**Volume per atom, formation energy and band gap of crystals of space group Cmcm**

Here we compare volume per atom, formation energy and band gap for 8 crystals of space group Cmcm. The values come from calculations with AM05, run in SIESTA. The calculations do not give the mean atomic mass. It follows directly from the formula.

```
crystal  volume per atom (Å³)  mean atomic mass (u)  formation energy (eV/atom)  band gap (eV)
SiO2                     18.2                  20.0                      -2.701           6.24
Na2SO4                   12.7                  20.3                      -1.814           5.05
Na2SeO4                  14.6                  27.0                      -1.139           2.93
LiNb2O5                  12.5                  34.1                      -2.584           0.00
LiTaO3                   14.2                  47.2                      -2.569           3.68
VTe                      21.2                  89.3                      -0.116           0.00
TaCu                     14.5                 122.2                       0.115           0.00
BaPb                     40.6                 172.3                      -0.665           0.00
```

The 5 crystals that contain oxygen have a mean band gap of 3.58 eV. The others average 0.00 eV. There is a tendency here. Crystals with a higher mean atomic mass mostly show a smaller band gap. Take LiTaO3 and Na2SeO4. LiTaO3 has the higher mean atomic mass, 47.2 u against 27.0 u. But its band gap is larger, 3.68 eV against 2.93 eV.